This table collects calculated change in volume per atom and substitution energy for 14 aluminium-doped crystals that contain germanium. All values come from PBEsol calculations carried out in the unnamed code.

| crystal | crystal structure | defect | change in volume (%) | substitution energy (eV) |
|---|---|---|---|---|
| BaGeB2O6 | R-3 | Al-doped, cell of 70 atoms | -0.3 | -1.541 |
| Ni4Si3Ge | R3 | Al-doped, cell of 32 atoms | -0.6 | -1.342 |
| CaCdGeP2 | P6_3mc | Al-doped, cell of 30 atoms | -1.6 | -1.089 |
| Si5Ge5SnC | Pm | Al-doped, cell of 24 atoms | 0.4 | -0.969 |
| Ni6Pt2Si3Ge | Pm | Al-doped, cell of 24 atoms | 0.2 | -0.434 |
| BeCdGe2As4 | I-4 | Al-doped, cell of 40 atoms | -0.1 | -0.296 |
| Ca4GeN4 | P2_1/c | Al-doped, cell of 36 atoms | -0.1 | -0.089 |
| WSiGe | I4mm | Al-doped, cell of 27 atoms | 0.5 | 0.046 |
| SiGe7 | Pmn2_1 | Al-doped, cell of 32 atoms | 0.6 | 0.196 |
| Ti4Si5Ge3 | C2 | Al-doped, cell of 36 atoms | 0.2 | 0.232 |
| Si4GeC2 | R3m | Al-doped, cell of 42 atoms | -0.4 | 0.556 |
| Si5Ge3 | R3m | Al-doped, cell of 32 atoms | 0.4 | 0.763 |
| Sr2Ni2SiGe | Pmm2 | Al-doped, cell of 24 atoms | 0.7 | 0.888 |
| Si2GeN4 | Pm | Al-doped, cell of 42 atoms | 1.1 | 1.342 |

A higher substitution energy generally goes with a larger change in volume per atom in this table, with some exceptions. One exception is Al-doped Si4GeC2: its substitution energy of 0.556 eV is higher than the -0.969 eV of Al-doped Si5Ge5SnC, but its change in volume per atom, -0.4 %, is smaller than that of Al-doped Si5Ge5SnC, 0.4 %. The 10 crystals that contain silicon have a mean change in volume per atom of 0.3 %, against -0.5 % for the others. Defect energies are given for neutral defects, with atoms exchanged with the pure elements.